## Crystals of three elements: maximum atomic spin moment and mean nearest-neighbour distance

The table lists the maximum atomic spin moment and mean nearest-neighbour distance of 10 crystals of three elements, calculated with PBE in VASP.

| crystal | structure | max. spin moment of an atom (μB) | mean nearest-neighbour distance (Å) |
|---|---|---|---|
| CrAl3O6 | R3 | 2.800 | 1.89 |
| CuCrO2 | R-3m | 2.841 | 1.90 |
| AlFe2B2 | Cmmm | 1.357 | 2.01 |
| EuAgO2 | R-3m | 6.050 | 2.13 |
| MgFeO2 | Pmmm | 3.404 | 2.14 |
| Co3NiCu2 | Cm | 1.675 | 2.45 |
| Zr3Mn8Al | P3m1 | 1.355 | 2.53 |
| FeCo5Pt6 | Cmmm | 2.980 | 2.66 |
| NiAg2Ru | P4/mmm | 1.289 | 2.71 |
| EuAlGa3 | I4mm | 6.553 | 2.72 |

The largest maximum atomic spin moment in the table belongs to EuAlGa3, at 6.553 μB, and the smallest maximum atomic spin moment to NiAg2Ru, at 1.289 μB. In this table, the mean nearest-neighbour distance and the maximum atomic spin moment show no clear relation. EuAgO2 and MgFeO2 match closely in mean nearest-neighbour distance (2.13 Å, 2.14 Å) but not in maximum atomic spin moment (6.050 μB, 3.404 μB).